# Crystals of space group Pm-3n: formation energy and lattice parameter a

For 16 crystals of space group Pm-3n, the formation energy and lattice parameter a were calculated with PBE in SIESTA 5.4.2, and the results are collected below.

| crystal | formation energy (eV/atom) | a (Å) |
|---|---|---|
| Ti3Ir | −0.575 | 5.02 |
| Nb3Ir | −0.434 | 5.16 |
| Ti3Sb | −0.367 | 5.24 |
| Zr3Sn | −0.354 | 5.65 |
| Nb3Sb | −0.257 | 5.31 |
| Ti3Hg | −0.249 | 5.20 |
| V3Sb | −0.176 | 4.95 |
| Nb3Ga | −0.175 | 5.19 |
| Nb3Sn | −0.154 | 5.33 |
| V3Al | −0.146 | 4.82 |
| AlW3 | −0.057 | 5.01 |
| Ta3Sb | −0.055 | 5.31 |
| V3Sn | −0.049 | 4.98 |
| Nb3Bi | 0.056 | 5.40 |
| NbGe3 | 0.173 | 5.21 |
| Al3Sn | 0.239 | 5.46 |

For these crystals, there is no evident connection between the formation energy and the lattice parameter a.